Mean nearest-neighbour distance and minimum direct gap for a set of crystals that contain silver

The table lists the mean nearest-neighbour distance and minimum direct gap of 10 crystals that contain silver. All values were calculated with PBE in VASP.

| crystal | structure | mean nearest-neighbour distance (Å) | minimum direct gap (eV) |
|---|---|---|---|
| Ag3I2Br | P-3m1 | 3.013 | 0.97 |
| Rb3K3Ag2O2 | P4mm | 2.959 | 0.16 |
| KAgN2O4 | Cm | 1.568 | 2.12 |
| InAgPCl | P3m1 | 2.497 | 0.82 |
| Cs3KAg2Bi2 | Pm | 3.360 | 0.71 |
| RhAgO2 | R-3m | 2.076 | 0.66 |
| NbAgWO6 | R3 | 1.930 | 2.06 |
| AgS | Pnma | 2.347 | 0.97 |
| LiTaNbAgO6 | C2 | 2.012 | 2.65 |
| Hf2AgSbO6 | R3 | 2.051 | 2.98 |

Sorting by mean nearest-neighbour distance roughly sorts by minimum direct gap in the opposite direction. The match is not exact. Ag3I2Br and RhAgO2 do not fit the tendency. The mean nearest-neighbour distance is 3.013 Å for Ag3I2Br and 2.076 Å for RhAgO2. The minimum direct gap is 0.97 eV for Ag3I2Br and 0.66 eV for RhAgO2, so the minimum direct gap of Ag3I2Br is larger. Some of these crystals exist only on paper. The calculations do not tell which of them can be made.